### Crystals that contain scandium: formation energy, volume per atom and density

For 13 crystals that contain scandium, we calculated the formation energy, volume per atom and density with SevenNet-l3i5, running SevenNet. Here is what came out. The mean atomic mass is given by the formula of each crystal and is not an output of the calculations.

```
crystal,formation energy (eV/atom),volume per atom (Å³),density (g/cm³),mean atomic mass (u)
Sc2TaNbFe2Ru2 (P4mm),-0.3559,15.54,9.05,84.70
Sc2Ge3Te3Se3 (C2/m),-0.6855,25.61,5.47,84.32
Ba2Sc2As2C (P-6m2),-0.4868,26.88,4.65,75.20
La2ScAlO6 (P4/mmm),-3.3051,12.30,6.02,44.58
Sc3In2As3N8 (Pm),-0.4050,15.37,4.74,43.83
Sc3CuO (Pm-3m),-1.3976,16.17,4.41,42.88
ScInO3 (I4/mcm),-1.9600,12.99,5.31,41.55
YScO3 (C2/m),-3.4516,13.90,4.34,36.37
LaScAl2O6 (I-42m),-3.1808,10.39,5.33,33.38
Sc3GaN4 (R-3m),-1.4699,11.09,4.88,32.58
ScN (zinc blende),-1.6511,14.66,3.34,29.48
ScPO4 (I4_1/amd),-2.8960,10.80,3.59,23.32
ScAl3N4 (P-43m),-1.4056,11.55,3.27,22.74
```

As a rough rule here, the higher the formation energy, the larger the volume per atom. A case that breaks the pattern is Sc3GaN4 next to YScO3. Its formation energy is higher, -1.4699 eV/atom compared with -3.4516 eV/atom, and still its volume per atom is smaller, 11.09 Å³ compared with 13.90 Å³. If we take only the 6 crystals that contain oxygen, their mean formation energy is -2.6985 eV/atom, while the rest of the table averages -0.9228 eV/atom.